The following table gives the calculated distance to the site's neighbours and maximum atomic spin moment for each of 8 point defects in crystals that contain fluorine. All values were obtained with r2SCAN in VASP.

```
crystal    crystal structure                      defect  mean distance to neighbours (Å)  max. spin moment of an atom (μB)
Rb2SiF6                Fm-3m   O-doped, cell of 36 atoms                            1.734                              0.72
CrF3                    R-3c  Zn-doped, cell of 32 atoms                            1.998                              2.85
NiF2                  rutile  Fe-doped, cell of 24 atoms                            2.048                              3.69
LiF                 wurtzite   S-doped, cell of 36 atoms                            2.330                              0.52
Cs2MgZnF6              Fm-3m  Sb-doped, cell of 40 atoms                            2.368                              0.40
BaClF                 P4/nmm                     12.5% O                            2.675                              0.71
CaClF                 P4/nmm  Rb-doped, cell of 24 atoms                            2.719                              0.21
BaIF                  P4/nmm                       25% S                            3.929                              0.52
```

- The distance to the site's neighbours is largest for BaIF with 25% S, which reaches 3.929 Å, and smallest for O-doped Rb2SiF6, which has 1.734 Å.
- In most cases, the crystals whose maximum atomic spin moment is larger are those whose distance to the site's neighbours is smaller.
- Consider, as a counterexample, Fe-doped NiF2 and O-doped Rb2SiF6. The maximum atomic spin moment is 3.69 μB for Fe-doped NiF2 and 0.72 μB for O-doped Rb2SiF6, whereas the distance to the site's neighbours is 2.048 Å and 1.734 Å, so the distance to the site's neighbours of Fe-doped NiF2 is larger despite its larger maximum atomic spin moment.
- The crystals O-doped Rb2SiF6 and BaClF with 12.5% O have nearly the same maximum atomic spin moment (0.72 μB and 0.71 μB) but clearly different distances to the site's neighbours (1.734 Å and 2.675 Å).